Density of states near the Fermi level and defect formation energy in a set of titanium interstitials

This table holds calculated density of states near the Fermi level and defect formation energy for 6 titanium interstitials. The method was PBEsol, run in Quantum ESPRESSO 7.5.

```
crystal	crystal structure	defect	DOS within 0.4 eV of the Fermi level (states/eV per atom)	defect formation energy (eV)
BaTi2As2O	P4/mmm	Ti interstitial, cell of 25 atoms	0.7	1.59
TiSb2	I4/mcm	Ti interstitial, cell of 25 atoms	0.6	3.00
Ti2N	I4_1/amd	Ti interstitial, cell of 31 atoms	0.6	4.02
TiMoC	P3m1	Ti interstitial, cell of 28 atoms	0.5	5.12
TiNbAlC	P-3m1	Ti interstitial, cell of 33 atoms	0.5	3.00
Hf3Ti3N4	R32	Ti interstitial, cell of 41 atoms	0.4	5.20
```

Of all the crystals here, the Ti interstitial in Hf3Ti3N4 has the highest defect formation energy: 5.20 eV. At the other end sits the Ti interstitial in BaTi2As2O, with 1.59 eV. Crystals with a higher defect formation energy tend to have a lower density of states near the Fermi level. The rule is not strict. The Ti interstitial in Ti2N and the Ti interstitial in TiNbAlC break the pattern. With 4.02 eV against 3.00 eV, the Ti interstitial in Ti2N has the higher defect formation energy. Its density of states near the Fermi level of 0.6 states/eV per atom is higher than the 0.5 states/eV per atom of the Ti interstitial in TiNbAlC. Each defect carries no charge. The energies assume atoms are exchanged with the pure elements.